The table below lists the density of states near the Fermi level and bulk modulus of 16 crystals of the CsCl type, all calculated with r2SCAN in VASP 6.6.1.

| crystal | DOS within 0.2 eV of the Fermi level (states/eV per atom) | bulk modulus (GPa) |
|---|---|---|
| TiFe | 0.20 | 205.0 |
| CoSn | 0.30 | 134.9 |
| InPd | 0.32 | 133.0 |
| AgPb | 0.33 | 61.2 |
| LuAu | 0.46 | 106.5 |
| InRh | 0.53 | 172.2 |
| YRh | 0.54 | 117.6 |
| YCu | 0.56 | 75.0 |
| TaW | 0.71 | 257.2 |
| MnCo | 0.77 | 201.9 |
| HfPd | 0.83 | 164.7 |
| ScCd | 0.85 | 73.7 |
| MnSi | 0.90 | 257.4 |
| LaTe | 0.99 | 60.5 |
| ZrNi | 1.04 | 148.0 |
| TiMo | 1.72 | 181.3 |

Sorting the crystals by density of states near the Fermi level does not bring any order into the bulk modulus. The density of states near the Fermi level ranges from 0.20 states/eV per atom for TiFe to 1.72 states/eV per atom for TiMo.